Point defects in crystals that contain zinc and their calculated change in volume per atom and substitution energy

The values in the table come from MACE-MPA-0 calculations in MACE and give the change in volume per atom and substitution energy of 11 point defects in crystals that contain zinc.

```
crystal      crystal structure                      defect  change in volume (%)  substitution energy (eV)
Zn5Cd2Se2S5                R3m  Sb-doped, cell of 42 atoms                   1.7                      2.44
ZnAlGaS4                   I-4  Bi-doped, cell of 35 atoms                   3.3                      2.13
MgZn5O6                     Cm  Sn-doped, cell of 36 atoms                   2.5                      1.69
ZnAg2SiS4                   Pc  Hg-doped, cell of 32 atoms                   1.9                      1.35
Hf2ZnCuSi4               P-4m2  Cd-doped, cell of 32 atoms                   1.5                      1.13
KZnF3         cubic perovskite  Cd-doped, cell of 40 atoms                   2.8                      0.72
Zn5In                      R32  Al-doped, cell of 24 atoms                   0.7                      0.22
Cu2ZnSnSe4               I-42m  Li-doped, cell of 32 atoms                  −1.6                     −0.17
ZnCd2S3                   P3m1  Al-doped, cell of 36 atoms                  −0.4                     −0.25
ZnCuAgSiTe4                I-4  Ga-doped, cell of 32 atoms                   0.7                     −0.76
InGaZnO4                   R3m  Al-doped, cell of 28 atoms                  −0.9                     −3.31
```

The substitution energy ranges from −3.31 eV for Al-doped InGaZnO4 to 2.44 eV for Sb-doped Zn5Cd2Se2S5. The table shows a general tendency for the change in volume per atom to increase along with the substitution energy, although not in every case. Sb-doped Zn5Cd2Se2S5 and Cd-doped KZnF3 go against this tendency: Sb-doped Zn5Cd2Se2S5 has the higher substitution energy (2.44 eV against 0.72 eV), yet its change in volume per atom is smaller (1.7 % against 2.8 %). Li-doped Cu2ZnSnSe4 and Ga-doped ZnCuAgSiTe4 form a further exception: Li-doped Cu2ZnSnSe4 has the higher substitution energy (−0.17 eV against −0.76 eV), yet its change in volume per atom of −1.6 % is smaller than the 0.7 % of Ga-doped ZnCuAgSiTe4. The 4 crystals that contain sulfur have a mean substitution energy of 1.42 eV, the others a mean of −0.07 eV. The defects are neutral, and their energies refer to atoms exchanged with the pure elements.